Computed formation energy and band gap, crystals of space group I4/mcm that contain tin

The table gives formation energy and band gap for 8 crystals of space group I4/mcm that contain tin, calculated with r2SCAN in VASP 6.6.1. Mean atomic mass is taken from the formula rather than calculated.

\begin{tabular}{lrrr}
\hline
crystal & formation energy (eV/atom) & band gap (eV) & mean atomic mass (u) \\
\hline
TaSn2 & 0.04 & 0.00 & 139.5 \\
CoSn2 & 0.10 & 0.00 & 98.8 \\
FeSn2 & 0.14 & 0.00 & 97.8 \\
ZnSnO3 & -1.42 & 1.12 & 46.4 \\
SnPbO3 & -1.61 & 2.28 & 74.8 \\
SrSnO3 & -2.54 & 2.49 & 50.9 \\
KSn2Br5 & -1.25 & 2.60 & 84.5 \\
CaSnO3 & -2.47 & 3.07 & 41.4 \\
\hline
\end{tabular}

Among the crystals, the 4 that contain oxygen average 2.24 eV in band gap. The others average 0.65 eV. A higher formation energy tends to go with a smaller band gap, though not in every case. KSn2Br5 and SnPbO3 are an exception. The formation energy of KSn2Br5, -1.25 eV/atom, exceeds that of SnPbO3, -1.61 eV/atom, yet the band gap of KSn2Br5 is larger: 2.60 eV against 2.28 eV.